# Debye temperature, density and minimum optical phonon frequency of crystals of space group Pmm2: calculated values

The Debye temperature, density and minimum optical phonon frequency of 9 crystals of space group Pmm2 are given below. These values come from calculations with SevenNet-l3i5 in SevenNet.

| crystal | elastic Debye temperature (K) | density (g/cm³) | min. optical phonon at Γ (cm⁻¹) |
|---|---|---|---|
| Al4NiRh2Ir | 319.10 | 8.7 | 55 |
| Au3Pd3Sn2 | 130.66 | 13.2 | 28 |
| SrCaZr2O6 | 438.20 | 4.5 | 77 |
| Mg3Mn2Cd3O8 | 459.02 | 5.8 | 72 |
| Al4Co2NiIr | 413.60 | 8.0 | 76 |
| MnCoPd3Pt3 | 311.50 | 14.1 | 78 |
| BaZr2PbO6 | 405.48 | 6.7 | 48 |
| CoNiSiGe | 362.43 | 7.4 | 53 |
| Zr2HfVN4 | 523.55 | 8.6 | 104 |

Of all the crystals, Zr2HfVN4 has the highest Debye temperature, with 523.55 K. At the other end stands Au3Pd3Sn2, with 130.66 K. The density and the Debye temperature are roughly opposed here. A higher density generally comes with a lower Debye temperature. An exception to the trend: Zr2HfVN4 has a higher density than BaZr2PbO6 (8.6 g/cm³ against 6.7 g/cm³), but a higher Debye temperature (523.55 K against 405.48 K).

These results do not show which crystals can actually be made. Some of the crystals are known only from calculations.